**Crystals of space group P-3m1: basal-plane lattice thermal conductivity at 300 K, lattice parameter c and volume per atom**

UPET was used with PET-OMat-S+D3(BJ) for all entries. The table holds basal-plane lattice thermal conductivity at 300 K, lattice parameter c and volume per atom. It covers 9 crystals of space group P-3m1.

\begin{tabular}{lrrr}
\hline
crystal & basal-plane lattice thermal conductivity at 300 K (W/(m K)) & c (Å) & volume per atom (Å³) \\
\hline
Al2GaN3 & 21 & 7.112 & 8.64 \\
Sc2GaN3 & 12 & 7.523 & 10.67 \\
Y2SO2 & 17 & 6.559 & 16.19 \\
La2SO2 & 12 & 6.900 & 19.41 \\
CaMg2As2 & 7 & 7.001 & 22.63 \\
BaMg2P2 & 7 & 7.520 & 24.45 \\
BaCd2P2 & 6 & 7.505 & 25.12 \\
CaMg2Bi2 & 4 & 7.571 & 29.30 \\
SrMg2Sb2 & 7 & 7.709 & 29.38 \\
\hline
\end{tabular}

The top value of the basal-plane lattice thermal conductivity at 300 K belongs to Al2GaN3: 21 W/(m K). The bottom value belongs to CaMg2Bi2: 4 W/(m K). A higher basal-plane lattice thermal conductivity at 300 K mostly goes with a smaller volume per atom. The link is not strict. An exception is SrMg2Sb2 compared with BaCd2P2. Its basal-plane lattice thermal conductivity at 300 K is higher: 7 W/(m K) versus 6 W/(m K). Its volume per atom is larger: 29.38 Å³ versus 25.12 Å³. Group the crystals by whether they contain magnesium. The 4 that do average 6 W/(m K) in basal-plane lattice thermal conductivity at 300 K. The others average 14 W/(m K).